Listed below are 17 molybdenum vacancies with their maximum shift of a host atom and outward shift of the neighbours, all calculated with PET-MAD-S 1.6 using UPET 0.3.1.

```
crystal      crystal structure                                                                 defect  max. shift of a host atom (Å)  mean outward shift of neighbours (Å)
MoB                       Cmcm                                           Mo vacancy, cell of 27 atoms                           0.05                                   0.0
IrMoO5                    Amm2  Mo vacancy, +1.2% biaxial strain in the (001) plane, cell of 27 atoms                           0.35                                   0.2
W2Mo3                     C2/m                             Mo vacancy (site 2 of 2), cell of 24 atoms                           0.04                                   0.0
W3Mo2Si10                 C2/m                                           Mo vacancy, cell of 29 atoms                           0.07                                   0.0
W7Mo                     P-4m2                                           Mo vacancy, cell of 31 atoms                           0.12                                   0.0
MoSi2                   P6_222                                           Mo vacancy, cell of 26 atoms                           0.07                                   0.0
TiMoN2                   P-6m2                                           Mo vacancy, cell of 35 atoms                           0.22                                   0.1
W2Mo2Si5Ge3                 Pm                   Mo vacancy (next to 5 Ge and 5 Si), cell of 23 atoms                           0.11                                   0.0
W3Mo2N5                     Cm                             Mo vacancy (site 1 of 2), cell of 29 atoms                           0.11                                   0.1
V5Mo                     P-3m1                                           Mo vacancy, cell of 35 atoms                           0.08                                  -0.1
TaMoC2                   P-6m2                                           Mo vacancy, cell of 35 atoms                           0.28                                   0.2
TaW2Mo2N5                P-6m2                                           Mo vacancy, cell of 39 atoms                           0.13                                   0.0
Ta2Mo2CN3                 P3m1                             Mo vacancy (site 2 of 2), cell of 31 atoms                           0.18                                   0.0
TiMo2SiC4                 P3m1                             Mo vacancy (site 3 of 4), cell of 47 atoms                           0.24                                   0.2
MoS3                      Imma                                           Mo vacancy, cell of 31 atoms                           0.31                                   0.1
WMo3N4                   P-6m2                             Mo vacancy (site 1 of 2), cell of 31 atoms                           0.15                                   0.0
HfMoN2                   P-6m2                                           Mo vacancy, cell of 35 atoms                           0.13                                   0.1
```

Of all entries, the Mo vacancy in IrMoO5 has the largest maximum shift of a host atom (0.35 Å) and the Mo vacancy in W2Mo3 the smallest maximum shift of a host atom (0.04 Å). As a tendency, the maximum shift of a host atom increases with the outward shift of the neighbours. The Mo vacancy in W3Mo2N5 has a larger outward shift of the neighbours than the Mo vacancy in Ta2Mo2CN3, 0.1 Å against 0.0 Å. Its maximum shift of a host atom is nevertheless smaller, 0.11 Å against 0.18 Å. The mean maximum shift of a host atom is 0.23 Å for the 3 crystals that contain carbon and 0.14 Å for the others.